For this exercise we calculated the outward shift of the neighbours and defect formation energy of 9 point defects in crystals that contain hafnium with PBEsol, using VASP, and collected the results in the table.

```
crystal    crystal structure                                               defect  mean outward shift of neighbours (Å)  defect formation energy (eV)
HfIN                       –                  Hf vacancy, sheet, cell of 23 atoms                                  0.16                          9.32
Hf2Si3C5                P3m1           Si vacancy (site 3 of 3), cell of 29 atoms                                  0.31                          7.23
HfTiN                   Cmmm  N vacancy (next to 2 Hf and 4 Ti), cell of 23 atoms                                  0.04                          4.54
HfSiGe2O8               Cmmm  O vacancy (next to 2 Ge and 1 Si), cell of 23 atoms                                 -0.01                          4.32
HfTi2N3               I4/mmm                         Hf vacancy, cell of 29 atoms                                  0.08                          3.53
HfSi2                   Cmcm                         Hf vacancy, cell of 29 atoms                                 -0.13                          3.17
HfPtSi2               Pmn2_1                  Si-on-Pt antisite, cell of 32 atoms                                  0.06                          2.35
Hf2Si2PI                P4mm  Hf vacancy (next to 4 I and 4 Si), cell of 23 atoms                                 -0.05                          2.02
Zr3HfO8                 Amm2    Hf-on-Zr antisite (site 1 of 2), cell of 24 atoms                                 -0.02                         -0.29
```

No crystal in the table exceeds the Hf vacancy in HfIN in defect formation energy (9.32 eV), and none falls below the Hf-on-Zr antisite in Zr3HfO8 (-0.29 eV). Compare the defect formation energy with the outward shift of the neighbours: where one is higher, the other is usually larger too. The N vacancy in HfTiN and the Hf vacancy in HfTi2N3 go against this. The defect formation energy is higher for the N vacancy in HfTiN (4.54 eV) than for the Hf vacancy in HfTi2N3 (3.53 eV), whereas the outward shift of the neighbours of the N vacancy in HfTiN, 0.04 Å, is smaller than that of the Hf vacancy in HfTi2N3, 0.08 Å. Averaged over the 3 crystals that contain nitrogen, the defect formation energy is 5.80 eV. For the remaining crystals the average is 3.13 eV.